Using the chgnet package and CHGNet 0.3.0, we calculated the mean nearest-neighbour distances for 10 crystals that contain molybdenum, and the table shows the results. Mean atomic masses need no calculations of this kind, since the formula fixes them.

```
crystal    structure  mean atomic mass (u)  mean nearest-neighbour distance (Å)
TaMo            Cmmm                 138.4                                 2.75
NbMo            Cmmm                  94.4                                 2.79
AlMo3          Pm-3n                  78.7                                 2.57
CoMo       CsCl type                  77.4                                 2.59
HfMoN2         P-6m2                  75.6                                 2.20
TiAu2MoO6     P4/mmm                  63.4                                 2.07
WMo3Si8         Immm                  58.0                                 2.62
MoN        NiAs type                  55.0                                 2.19
W2MoO9          Cmmm                  50.6                                 1.93
Sr2CaMoO6      Fm-3m                  40.7                                 2.17
```

Look down the table and a trend appears: crystals whose mean nearest-neighbour distance is larger usually have a mean atomic mass that is higher. Compare WMo3Si8 with AlMo3. WMo3Si8 has a larger mean nearest-neighbour distance, 2.62 Å against 2.57 Å, and still its mean atomic mass, at 58.0 u, is lower than that of AlMo3, at 78.7 u.

Likewise, MoN has a larger mean nearest-neighbour distance than TiAu2MoO6 (2.19 Å and 2.07 Å respectively), yet its mean atomic mass is lower: 55.0 u, compared with 63.4 u for TiAu2MoO6. No crystal in the table exceeds the mean nearest-neighbour distance of NbMo, at 2.79 Å, and none falls below that of W2MoO9, at 1.93 Å.